### The band gap, lattice parameter c and effective electron mass of crystals of space group R-3m that contain sulfur

The table below lists the band gap, lattice parameter c and effective electron mass of 8 crystals of space group R-3m that contain sulfur, calculated with PBEsol in the unnamed code.

| crystal | band gap (eV) | c (Å) | electron mass (mₑ) |
|---|---|---|---|
| Sn2SeS3 | 0.63 | 17.862 | 0.39 |
| Mg2SeS | 1.94 | 18.424 | 0.31 |
| Mg8TeSe4S3 | 1.36 | 18.768 | 0.29 |
| Mg8Te3Se4S | 0.63 | 19.399 | 0.25 |
| AlCuS2 | 1.32 | 20.406 | 0.37 |
| GaCuS2 | 0.45 | 20.478 | 0.30 |
| Pb8Te4SeS3 | 0.40 | 21.414 | 0.12 |
| Pb8Te4Se3S | 0.36 | 21.601 | 0.13 |

Crystals with a larger effective electron mass tend to have a smaller lattice parameter c, although the relation is not strict. The tendency does not hold for AlCuS2 and Mg8TeSe4S3. The effective electron mass is 0.37 mₑ for AlCuS2 and 0.29 mₑ for Mg8TeSe4S3, but the lattice parameter c of AlCuS2, 20.406 Å, is larger than the 18.768 Å of Mg8TeSe4S3.